The table below lists the band gap and mean nearest-neighbour distance of 6 films that contain oxygen, calculated with vdW-DF in SIESTA 5.4.2.

| crystal | crystal structure | film | band gap (eV) | mean nearest-neighbour distance (Å) |
|---|---|---|---|---|
| MgO(001) | rock salt | 10.6 Å | 3.725 | 2.1466 |
| SiO2(0001) | P3_221 | 5.5 Å | 3.401 | 1.6004 |
| ZnWO4(001) | P2/c | 10.0 Å | 3.162 | 1.8528 |
| ZrO2(100) | P4_2/nmc | 5.4 Å | 2.505 | 2.0806 |
| Mg2ZnCdO4(11-20) | R3m | 7.8 Å | 1.270 | 2.0123 |
| IrO2(001) | rutile | 8.0 Å | 0.000 | 1.9543 |

Within this set, the band gap shows no evident dependence on the mean nearest-neighbour distance. The largest band gap in the table belongs to MgO(001) (3.725 eV), whereas the smallest band gap is found for IrO2(001) (0.000 eV).